Listed here are 6 crystals of space group Cc together with their band gap and net spin moment per atom. The values were computed with PBEsol in VASP 6.6.1.

| crystal | band gap (eV) | net moment per atom (μB) |
|---|---|---|
| VCuAsO6 | 0.0 | 0.1 |
| VCoAsO6 | 0.2 | 0.3 |
| Li2MnO2F | 0.3 | 0.7 |
| MnFeP2 | 0.0 | 0.4 |
| Fe2NiC | 0.0 | 0.9 |
| VNiAsO6 | 0.9 | 0.2 |

The values of the net spin moment per atom and of the band gap appear unrelated in this table. With PBEsol, calculated band gaps tend to fall below the measured values.